### Maximum atomic spin moment, maximum gap near the Fermi level and change in volume per atom across tin-doped crystals

We ran r2SCAN+rVV10 in the unnamed code on 7 tin-doped crystals. What came out is the maximum atomic spin moment, maximum gap near the Fermi level and change in volume per atom you see in the table.

```
crystal     crystal structure                      defect  max. spin moment of an atom (μB)  max. gap near the Fermi level (eV)  change in volume (%)
MnNiF6                    R-3  Sn-doped, cell of 32 atoms                              2.65                                 1.8                 3.081
K2Al2Sb2O7              P-3m1  Sn-doped, cell of 26 atoms                              0.10                                 2.3                 1.063
AlBO3                    R-3c  Sn-doped, cell of 40 atoms                              0.21                                 3.6                 5.473
LaAsO4                 I4_1/a  Sn-doped, cell of 24 atoms                              0.15                                 4.4                 3.173
NbGaO4                   C2/m  Sn-doped, cell of 36 atoms                              0.21                                 3.7                 2.055
ScNbO4                   P2/c  Sn-doped, cell of 48 atoms                              0.26                                 3.8                 0.636
Y2O3                     C2/m  Sn-doped, cell of 30 atoms                              0.17                                 1.9                 0.383
```

The maximum atomic spin moment runs from 0.10 μB for Sn-doped K2Al2Sb2O7 up to 2.65 μB for Sn-doped MnNiF6. In this set of crystals, the maximum atomic spin moment and the maximum gap near the Fermi level don't show a clear connection.